The table below lists the elastic constant C11, elastic constant C13, bulk modulus and Young's modulus of 13 crystals of space group P-4m2, as calculated with SevenNet-0 in SevenNet.

| crystal | C11 (GPa) | C13 (GPa) | bulk modulus (GPa) | Young's modulus (GPa) |
|---|---|---|---|---|
| Al2RuMo5 | 384 | 161.32 | 240.8 | 205.9 |
| VAl2Mo5 | 378 | 159.37 | 218.1 | 211.6 |
| NbSiC2 | 278 | 135.55 | 161.2 | 135.7 |
| ZrHfNb2O8 | 264 | 66.20 | 145.1 | 112.1 |
| ScZnGaC2 | 184 | 83.64 | 139.1 | 129.2 |
| Mn2NiCuBiSb | 120 | 74.87 | 89.0 | 59.8 |
| Al6AsP5 | 133 | 69.56 | 84.5 | 86.1 |
| In2AsP | 85 | 37.57 | 50.2 | 57.8 |
| SiSn3 | 66 | 40.37 | 48.1 | 39.7 |
| Ca2FeMoSi2 | 104 | 29.72 | 43.0 | 67.2 |
| In2SbAs | 57 | 33.44 | 40.4 | 35.5 |
| Ca2MnFeSi2 | 114 | 25.63 | 30.7 | 58.6 |
| Rb3K3Cu2O2 | 34 | 11.19 | 18.6 | 26.2 |

Of the crystals in the table, Al2RuMo5 has the highest elastic constant C11, at 384 GPa, and Rb3K3Cu2O2 the lowest elastic constant C11, at 34 GPa. For most pairs of crystals in the table, the one whose elastic constant C11 is higher also has the higher Young's modulus.

A counterexample appears with Al2RuMo5 and VAl2Mo5: with 384 GPa against 378 GPa, Al2RuMo5 has the higher elastic constant C11, and still its Young's modulus is lower, at 205.9 GPa compared with 211.6 GPa. A mean elastic constant C11 of 298 GPa is found for the 3 crystals that contain aluminium, and one of 131 GPa for the remaining crystals.